# Crystals of space group P4/mmm and their density and volume per atom

We consider here 12 crystals of space group P4/mmm, whose density and volume per atom were computed with MACE-MPA-0 in MACE and are listed in the table that follows. The column giving the mean atomic mass is derived from the formula, not from the calculations. Not all of these crystals need be obtainable in practice, and calculations of this sort cannot settle the matter. Some exist only on paper.

```
crystal	density (g/cm³)	mean atomic mass (u)	volume per atom (Å³)
Lu2YAlN	7.726	96.0	20.63
Ba2TlCuO5	7.129	69.2	16.11
LiMg6InO8	4.058	24.7	10.12
BaTi2PbO6	6.931	53.6	12.85
NiHg	13.677	129.6	15.74
LaZnO2	7.127	59.1	13.76
NdBi2BrO4	7.876	88.3	18.61
CsNaNb2O6	5.302	43.8	13.71
CoAu	14.513	128.0	14.64
AlCu	5.593	45.3	13.44
Ce3TiO8	6.566	49.7	12.56
Al4RhRu3	7.856	64.3	13.58
```

Taken as a whole, the table shows the volume per atom increasing with the mean atomic mass, albeit not in every case. The tendency does not hold for BaTi2PbO6 and CsNaNb2O6. Although the mean atomic mass of BaTi2PbO6 is higher (53.6 u as against 43.8 u), its volume per atom of 12.85 Å³ is smaller than the 13.71 Å³ of CsNaNb2O6.